### Change in volume per atom and substitution energy in point defects in crystals that contain cadmium, calculated values

Calculated data: change in volume per atom and substitution energy of 15 point defects in crystals that contain cadmium. Method: PET-OMat-S. Program: UPET.

```
crystal      crystal structure                                                             defect  change in volume (%)  substitution energy (eV)
CdS                zinc blende                                         Sr-doped, cell of 32 atoms                 2.274                    -2.264
MgZnCd2O4                 P3m1                                         Ga-doped, cell of 32 atoms                -1.919                    -1.804
CsCdF3                    R-3m  Sr-doped, +3% biaxial strain in the (111) plane, cell of 40 atoms                -1.287                    -1.787
Na2Cd3S4                 P-43m                                         Sr-doped, cell of 36 atoms                 1.849                    -1.482
K4CdAs2                   R-3m                                         Ba-doped, cell of 28 atoms                -0.099                    -0.854
Cd4Se3S                  P-43m                                         Br-doped, cell of 32 atoms                 2.157                    -0.058
ZnCd3Se4                 P-43m                                         In-doped, cell of 32 atoms                 2.014                     0.537
Li6ZnCd                   R-3m                                         Mn-doped, cell of 32 atoms                -1.575                     0.736
CdGeAs2                  I-42d                                         Bi-doped, cell of 40 atoms                 2.154                     0.963
BeCdSn2P4                  I-4                                         Sb-doped, cell of 32 atoms                 0.219                     0.985
Zn2CdTe3                  P3m1                                         Au-doped, cell of 24 atoms                 0.404                     1.065
CdSe                  wurtzite                                         Cr-doped, cell of 36 atoms                -0.995                     1.284
Cd2TeSe                   P3m1                                         Bi-doped, cell of 36 atoms                 0.691                     1.799
Zn3Cd3Se2S4               P3m1                                         As-doped, cell of 36 atoms                 0.961                     2.131
Mg2ZnCdO4               P4/mmm                                         Na-doped, cell of 32 atoms                 0.489                     2.319
```

The highest substitution energy is that of Na-doped Mg2ZnCdO4, at 2.319 eV. The lowest substitution energy is that of Sr-doped CdS, at -2.264 eV. The change in volume per atom does not follow the substitution energy in any clear way in these data. Crystals that contain selenium number 5. On average their substitution energy is 1.139 eV. For the remaining crystals it is -0.212 eV.

The energies listed assume neutral defects and the pure elements as the source and sink of atoms.